Computed density and net spin moment per atom, crystals that contain hydrogen

Calculations with PBE in VASP 6.6.1 gave the density and net spin moment per atom shown below for 12 crystals that contain hydrogen. The mean atomic mass is given for reference. It comes from the formula, not from the calculations.

```json
[
  {"crystal": "MnH4Cl2O2", "structure": "C2/m", "density (g/cm³)": 2.14, "net moment per atom (μB)": 0.6, "mean atomic mass (u)": 18.0},
  {"crystal": "NiPdH4S2O10", "structure": "P-1", "density (g/cm³)": 3.27, "net moment per atom (μB)": 0.1, "mean atomic mass (u)": 21.8},
  {"crystal": "TiFeH2", "structure": "Pmma", "density (g/cm³)": 5.63, "net moment per atom (μB)": 0.3, "mean atomic mass (u)": 26.4},
  {"crystal": "DyH3O3", "structure": "P6_3/m", "density (g/cm³)": 5.65, "net moment per atom (μB)": 0.7, "mean atomic mass (u)": 30.5},
  {"crystal": "LaCeH6", "structure": "R-3m", "density (g/cm³)": 5.69, "net moment per atom (μB)": 0.1, "mean atomic mass (u)": 35.6},
  {"crystal": "NdHS", "structure": "P4/nmm", "density (g/cm³)": 5.93, "net moment per atom (μB)": 1.0, "mean atomic mass (u)": 59.1},
  {"crystal": "CePrH6", "structure": "P4/mmm", "density (g/cm³)": 6.02, "net moment per atom (μB)": 0.4, "mean atomic mass (u)": 35.9},
  {"crystal": "PtMoPb2H12", "structure": "C2/m", "density (g/cm³)": 6.28, "net moment per atom (μB)": 0.1, "mean atomic mass (u)": 44.8},
  {"crystal": "LaGdH6", "structure": "R-3m", "density (g/cm³)": 6.34, "net moment per atom (μB)": 0.9, "mean atomic mass (u)": 37.8},
  {"crystal": "ErH2", "structure": "fluorite", "density (g/cm³)": 7.86, "net moment per atom (μB)": 0.8, "mean atomic mass (u)": 56.4},
  {"crystal": "Ni2H", "structure": "R-3m", "density (g/cm³)": 8.26, "net moment per atom (μB)": 0.1, "mean atomic mass (u)": 39.5},
  {"crystal": "HfTiFe2H2", "structure": "Amm2", "density (g/cm³)": 9.10, "net moment per atom (μB)": 0.1, "mean atomic mass (u)": 56.7}
]
```

The data give no clear link between the net spin moment per atom and the mean atomic mass. PBE usually gives volumes slightly larger than measured, and so densities slightly too low.